### Crystals that contain hafnium: formation energy, volume per atom and density of states near the Fermi level

Please find below the formation energy, volume per atom and density of states near the Fermi level of 12 crystals that contain hafnium, which I calculated with PBEsol in VASP.

| crystal | structure | formation energy (eV/atom) | volume per atom (Å³) | DOS within 0.2 eV of the Fermi level (states/eV per atom) |
|---|---|---|---|---|
| Hf3S3N2 | P-62m | −0.800 | 15.41 | 0.193 |
| Hf3MoC4 | R-3m | −0.784 | 11.62 | 0.221 |
| HfTi3WC5 | R3m | −0.758 | 10.41 | 0.237 |
| Hf2Ta3C5 | R-3m | −0.855 | 11.41 | 0.269 |
| Hf3Nb2N5 | C2/m | −1.702 | 11.02 | 0.314 |
| HfTa2Nb2N5 | I4mm | −1.340 | 10.70 | 0.356 |
| HfTi3N4 | R-3m | −1.938 | 9.84 | 0.372 |
| ZrHf2TaSi4 | Pmm2 | −0.500 | 16.85 | 0.447 |
| Hf5Te4 | I4/m | −0.708 | 23.29 | 0.517 |
| Hf4Sb4C | I4/mmm | 0.159 | 29.11 | 0.882 |
| Hf3Zn2Au | P-3m1 | −0.256 | 17.94 | 0.950 |
| MgZr2Hf | Pmm2 | 0.091 | 21.86 | 1.128 |

The formation energy and the volume per atom tend to rise together: crystals with a higher formation energy mostly show a larger volume per atom. This does not hold for HfTi3WC5 and Hf2Ta3C5. The formation energy of HfTi3WC5 is higher, at −0.758 eV/atom against −0.855 eV/atom, but its volume per atom is smaller, at 10.41 Å³ against 11.41 Å³. The volume per atom ranges from 9.84 Å³ for HfTi3N4 to 29.11 Å³ for Hf4Sb4C. The mean volume per atom is 11.74 Å³ for the 4 crystals that contain nitrogen, against 17.81 Å³ for the rest.